## Calculated change in volume per atom and distance to the site's neighbours of point defects in crystals that contain zinc

For 8 point defects in crystals that contain zinc, the change in volume per atom and distance to the site's neighbours given here were calculated with PBEsol+D3, using SIESTA 5.4.2.

```
crystal	crystal structure	defect	change in volume (%)	mean distance to neighbours (Å)
MgZnO2	Pmn2_1	12.5% Al, +2% biaxial strain in the (001) plane	0.562	1.82
MgZn4O5	I-4m2	25% Al	0.493	1.84
ZnO	wurtzite	12.5% N	-0.204	1.92
ZnS	R3m	Cl-doped, cell of 24 atoms	2.168	2.46
Zn3Cd5Se4S4	Cm	20% Ga	-1.690	2.40
ZnCd3Se2S2	R3m	25% Cl	3.049	2.74
ZnHgSe2	R3m	25% Ga, −1% biaxial strain in the (0001) plane	0.177	2.53
Zn2Hg2SeS3	P3m1	Sb-doped, cell of 32 atoms	-0.002	2.56
```

Of all entries, the change in volume per atom is largest for ZnCd3Se2S2 with 25% Cl and smallest for Zn3Cd5Se4S4 with 20% Ga, the values being 3.049 % and -1.690 % respectively. The values of the change in volume per atom and of the distance to the site's neighbours appear largely unrelated in the present selection.